### Crystals of space group Fm-3m that contain oxygen and their calculated lattice parameter a, bulk modulus and Young's modulus

The table lists the lattice parameter a, bulk modulus and Young's modulus of 13 crystals of space group Fm-3m that contain oxygen. All values were calculated with PET-OMAD-S in UPET.

| crystal | a (Å) | bulk modulus (GPa) | Young's modulus (GPa) |
|---|---|---|---|
| Sr6SnPbO2 | 10.21 | 46 | 86 |
| Sr6ZrO8 | 10.07 | 91 | 137 |
| Ba2YNbO6 | 8.42 | 140 | 196 |
| Rb2NbBiO6 | 8.24 | 137 | 227 |
| Ba2ZrTiO6 | 8.15 | 160 | 246 |
| Rb2TaNbO6 | 8.05 | 189 | 291 |
| ZnWPb2O6 | 7.98 | 148 | 127 |
| K2TaNbO6 | 7.97 | 185 | 287 |
| Ba2NbAlO6 | 7.95 | 164 | 242 |
| RbKW2O6 | 7.88 | 207 | 309 |
| Rb2NbVO6 | 7.86 | 177 | 286 |
| RbW2O6 | 7.77 | 222 | 335 |
| AgW2O6 | 7.70 | 235 | 273 |

Crystals with a larger lattice parameter a mostly have a lower bulk modulus. Rb2TaNbO6 and Ba2NbAlO6 form an exception. Rb2TaNbO6 has the larger lattice parameter a of the two, with 8.05 Å against 7.95 Å. Its bulk modulus, however, is higher, with 189 GPa against 164 GPa. Sr6SnPbO2 has the largest lattice parameter a in the table, at 10.21 Å. AgW2O6 has the smallest, at 7.70 Å.

Whether each of these crystals can be made is not shown by these calculations. Some have so far existed only on paper.